The table below lists the minimum direct gap, mean nearest-neighbour distance and ionisation energy of 8 films that contain barium, calculated at the HSE06 level with the unnamed plane-wave code.

| crystal | crystal structure | film | minimum direct gap (eV) | mean nearest-neighbour distance (Å) | ionisation energy (eV) |
|---|---|---|---|---|---|
| Ba2ZnAsN(010) | P2_1/m | 4.1 Å | 1.34 | 2.1824 | 2.590 |
| BaAgP(11-20) | P6_3/mmc | 8.9 Å | 1.09 | 2.7294 | 3.492 |
| BaMg2As2(11-20) | P-3m1 | 8.9 Å | 1.90 | 2.7498 | 4.409 |
| BaAgSeF(100) | P4/nmm | 4.3 Å | 2.09 | 2.5820 | 4.763 |
| Ba3Lu2O6(101) | I4/mmm | 12.6 Å | 3.90 | 2.2477 | 4.944 |
| BaTiS4(001) | C2/c | 11.1 Å | 2.43 | 2.3084 | 5.792 |
| Ba2Sn3O8(110) | C2/m | 5.7 Å | 3.71 | 2.1012 | 5.814 |
| BaNiF6(11-20) | R-3m | 3.7 Å | 4.25 | 1.8913 | 10.224 |

The data suggest that the ionisation energy is generally higher for crystals with a larger minimum direct gap. Ba2ZnAsN(010) and BaAgP(11-20) are an exception: the minimum direct gap of Ba2ZnAsN(010) is larger (1.34 eV against 1.09 eV), but its ionisation energy of 2.590 eV is lower than that of BaAgP(11-20) (3.492 eV). At the top of the range for minimum direct gap is BaNiF6(11-20), with 4.25 eV. At the bottom is BaAgP(11-20), with 1.09 eV.